Density, density of states near the Fermi level and mean nearest-neighbour distance across crystals that contain silicon

The table holds calculated density, density of states near the Fermi level and mean nearest-neighbour distance for 9 crystals that contain silicon. All runs used PBE in VASP.

```
crystal	structure	density (g/cm³)	DOS within 0.2 eV of the Fermi level (states/eV per atom)	mean nearest-neighbour distance (Å)
Co2PdSi6	P-3m1	5.22	0.26	2.309
FeRuSi4	P4/mmm	5.34	0.63	2.339
HfCoSi2Ge2	R3m	7.40	0.29	2.407
Hf2CoPd2Si4	Imm2	8.05	0.52	2.442
ZrV3Si4	Pm	5.13	0.79	2.471
Si3Sn2	R-3m	4.07	0.14	2.530
NdFeSi	P4/nmm	6.68	1.69	2.539
PdSi	CsCl type	7.76	0.38	2.653
NbNiSi2Ge2	F222	6.54	0.66	2.687
```

I find no clear link between the density and the mean nearest-neighbour distance for these crystals. I find the highest density for Hf2CoPd2Si4 (8.05 g/cm³) and the lowest for Si3Sn2 (4.07 g/cm³).

Volumes from PBE are usually slightly larger than measured ones, which makes the densities slightly too low.